## Bulk modulus, mean nearest-neighbour distance and shear modulus of crystals that contain sulfur

Below are 9 crystals that contain sulfur. The columns give their bulk modulus, mean nearest-neighbour distance and shear modulus. These values come from Stillinger-Weber calculations in LAMMPS.

| crystal | structure | bulk modulus (GPa) | mean nearest-neighbour distance (Å) | shear modulus (GPa) |
|---|---|---|---|---|
| Cd10Hg2Te10SeS | P1 | 45 | 2.721 | 21 |
| Hg2SeS | P6_3mc | 59 | 2.561 | 21 |
| Zn2CdHg3Te3S3 | Cm | 63 | 2.504 | 24 |
| Cd4Hg4TeSe4S3 | R3m | 54 | 2.582 | 26 |
| Cd5Te2Se2S | R3m | 49 | 2.639 | 26 |
| CdHg2S3 | Imm2 | 66 | 2.530 | 29 |
| Zn7HgSe4S4 | Pm | 79 | 2.395 | 32 |
| Zn10TeSe3S6 | P1 | 82 | 2.390 | 34 |
| Zn8Te3Se2S3 | Pm | 84 | 2.446 | 34 |

Crystals with a higher bulk modulus mostly have a higher shear modulus as well. This is a tendency, not a strict rule. An exception: Hg2SeS has a bulk modulus of 59 GPa, above the 49 GPa of Cd5Te2Se2S. Its shear modulus, 21 GPa, is lower than the 26 GPa of Cd5Te2Se2S. Among the crystals here, 4 contain zinc. For these, the shear modulus averages 31 GPa. For all others it averages 25 GPa.